Minimum direct gaps across crystals that contain tin

We calculate the minimum direct gaps of 10 crystals that contain tin with PBE, running GPAW, and collect the results in this table. We take the crystal structures from relaxations carried out with PBEsol. We derive the mean atomic mass from the chemical formula, not from the calculations.

```
crystal         structure  minimum direct gap (eV)  mean atomic mass (u)
ScAuSn       half-Heusler                     1.38                 120.2
OsSnS              Pmn2_1                     0.93                 113.7
HfSnPb2O6            Pmm2                     2.80                  80.8
SiSn               P6_3mc                     0.36                  73.4
BaSn2PbO6            Imm2                     1.68                  67.8
Ba3Sn4PbO12          Pmm2                     1.39                  64.3
HfSnO4              P-4m2                     2.15                  60.2
Si3Ge2Sn             Imm2                     0.29                  58.0
SiGeSn2N4          Pmc2_1                     1.30                  49.3
Zr2SiSnO8            Pmmm                     1.71                  38.1
```

At 2.80 eV, the minimum direct gap of HfSnPb2O6 is the largest in the table. Si3Ge2Sn sits at the other end with 0.29 eV. The minimum direct gap and the mean atomic mass show no clear relation in this table.

The minimum direct gap hardly separates ScAuSn (1.38 eV) from Ba3Sn4PbO12 (1.39 eV), yet their mean atomic masses differ clearly, at 120.2 u and 64.3 u. The mean minimum direct gap is 1.95 eV among the 5 crystals that contain oxygen and 0.85 eV among the others.